**Computed product of resistivity and mean free path, Drude plasma energy and volume per atom for crystals that contain nitrogen**

This memo reports the product of resistivity and mean free path, Drude plasma energy and volume per atom of 6 crystals that contain nitrogen. All values were calculated with PBEsol using VASP 6.6.1.

| crystal | structure | resistivity × mean free path (×10⁻¹⁶ Ω m²) | Drude plasma energy (eV) | volume per atom (Å³) |
|---|---|---|---|---|
| Ga2InAsN2 | P3m1 | 54.02 | 2.4 | 16.24 |
| Hf2InN3 | Immm | 13.39 | 5.1 | 11.87 |
| TiWN | Pmn2_1 | 10.89 | 4.6 | 11.84 |
| ZrHfVN3 | I4mm | 8.55 | 5.9 | 10.78 |
| W2N | I4_1/amd | 8.30 | 5.6 | 11.94 |
| ZrTi2N3 | P-3m1 | 7.47 | 7.1 | 10.14 |

A tendency is apparent: where the volume per atom is larger, the Drude plasma energy is usually lower. One exception is W2N, compared with TiWN. Although the volume per atom of W2N is larger (11.94 Å³ against 11.84 Å³), its Drude plasma energy (5.6 eV) is higher than that of TiWN (4.6 eV). At 16.24 Å³, the volume per atom of Ga2InAsN2 is the largest in this set. That of ZrTi2N3, at 10.14 Å³, is the smallest.